### Crystals that contain iron: density of states near the Fermi level and degree of spin polarisation near the Fermi level

The table below lists the density of states near the Fermi level and degree of spin polarisation near the Fermi level of 7 crystals that contain iron, calculated with RPBE in SIESTA 5.4.2. All structures used here had first been relaxed with PBE.

```
crystal            DOS within 0.2 eV of the Fermi level (states/eV per atom)  degree of spin polarisation (%)
FeCo2Pt2 (I4/mmm)                                                      0.866                               57
FeRuP (Amm2)                                                           0.848                               12
FeNi (P4/mmm)                                                          1.153                               66
Fe2CoNi (Pmmm)                                                         0.991                               70
Fe4Ni3 (C2/m)                                                          0.960                               65
Fe2Co4SiPb (R-3m)                                                      0.648                               31
FeMo3N4 (P2/m)                                                         0.583                                2
```

Taken as a whole, the table shows a tendency for the density of states near the Fermi level to be higher in crystals whose degree of spin polarisation near the Fermi level is higher. Fe2CoNi goes against this trend. Its degree of spin polarisation near the Fermi level is higher than that of FeNi, 70 % against 66 %. Yet its density of states near the Fermi level is lower, 0.991 states/eV per atom against 1.153 states/eV per atom. For the 3 crystals in the table that contain nickel, the mean degree of spin polarisation near the Fermi level comes to 67 %. The remaining crystals have a mean of 26 %. Of all entries, FeMo3N4 has the lowest degree of spin polarisation near the Fermi level at 2 %, and Fe2CoNi the highest at 70 %.